This table records the volume per atom and formation energy calculated for 12 crystals that contain indium. VASP was used with PBE throughout.

| crystal | volume per atom (Å³) | formation energy (eV/atom) |
|---|---|---|
| Al3InB2N6 (P1) | 10.3 | −0.87 |
| Mg2InTlH6 (P4/mmm) | 13.0 | 0.10 |
| ZnIn2SnO6 (P-6m2) | 13.3 | −1.40 |
| YInN2 (C2/m) | 14.0 | −0.70 |
| PrIn2Co6Cu3 (P6_3/mmc) | 14.6 | 0.01 |
| InBAsP (Pmm2) | 19.4 | 0.14 |
| InAg4 (Ccce) | 21.1 | 0.07 |
| InSbTe2O2 (Cmmm) | 23.4 | −0.61 |
| Sm11In9Fe4 (Cmmm) | 25.4 | −0.32 |
| InSbSe3 (Immm) | 26.1 | −0.20 |
| In5AsP4 (I-4m2) | 27.1 | −0.23 |
| In8Sb6AsP (Imm2) | 34.3 | −0.12 |

The formation energies did not follow the volumes per atom in any clear way. The formation energy ranged from −1.40 eV/atom for ZnIn2SnO6 to 0.14 eV/atom for InBAsP.

With PBE, volumes tend to come out slightly too large, and densities correspondingly slightly too low.